## Table of bulk modulus and mean nearest-neighbour distance for crystals with the half-Heusler structure

The table lists bulk modulus and mean nearest-neighbour distance for 9 crystals with the half-Heusler structure. All values were calculated with r2SCAN in the unnamed code.

```
crystal  bulk modulus (GPa)  mean nearest-neighbour distance (Å)
TiAlCu                  119                                2.502
RuWSi                   241                                2.508
CuAgPt                  136                                2.526
TiPtGe                  167                                2.575
AlGaAu                  109                                2.611
MnPdSb                  103                                2.687
YPdBi                    86                                2.896
YPtBi                    97                                2.903
LaPtBi                   84                                3.004
```

Of all crystals in the table, RuWSi has the highest bulk modulus, with 241 GPa. LaPtBi has the lowest, with 84 GPa. The bulk modulus and the mean nearest-neighbour distance mostly move in opposite directions. Where the bulk modulus is higher, the mean nearest-neighbour distance is usually smaller. The tendency does not hold for every pair. For TiPtGe, the bulk modulus is higher than for TiAlCu (167 GPa and 119 GPa), but the mean nearest-neighbour distance is larger (2.575 Å and 2.502 Å).